## Films with (010) faces that contain carbon: calculated surface energy, work function and density of states near the Fermi level

The table below gives surface energy, work function and density of states near the Fermi level for 10 films with (010) faces that contain carbon. All values were obtained from PBE calculations carried out in GPAW.

| crystal | crystal structure | film | surface energy (J/m²) | work function (eV) | DOS within 0.2 eV of the Fermi level (states/eV per atom) |
|---|---|---|---|---|---|
| SiGeC(010) | C2/m | 6.9 Å | 1.1 | 4.4 | 0.26 |
| Si4GeC3(010) | Cm | 4.8 Å | 1.3 | 5.0 | 0.31 |
| MoSi2C3(010) | Imm2 | 14.5 Å | 1.5 | 5.2 | 0.38 |
| Ta5WC6(010) | Cmmm | 6.7 Å | 1.5 | 3.5 | 0.43 |
| Hf5NbC6(010) | C2/m | 4.9 Å | 3.6 | 3.5 | 0.48 |
| HfTiMo2C4(010) | C2/m | 6.2 Å | 2.9 | 3.9 | 0.56 |
| TiTa4WC6(010) | C2/m | 4.7 Å | 3.5 | 4.2 | 0.67 |
| TaNbCN(010) | Cm | 4.5 Å | 2.8 | 4.1 | 0.68 |
| Mo2C(010) | Pbcn | 6.1 Å | 3.0 | 4.2 | 0.80 |
| Ta2VCN2(010) | Amm2 | 4.5 Å | 3.2 | 4.0 | 0.84 |

Among these crystals, Ta2VCN2(010) has the highest density of states near the Fermi level, 0.84 states/eV per atom, and SiGeC(010) the lowest, 0.26 states/eV per atom. The density of states near the Fermi level and the surface energy broadly rise together: a higher density of states near the Fermi level usually goes with a higher surface energy. An example that departs from the trend is TaNbCN(010). Its density of states near the Fermi level of 0.68 states/eV per atom lies above the 0.48 states/eV per atom of Hf5NbC6(010), yet its surface energy is lower: 2.8 J/m² against 3.6 J/m².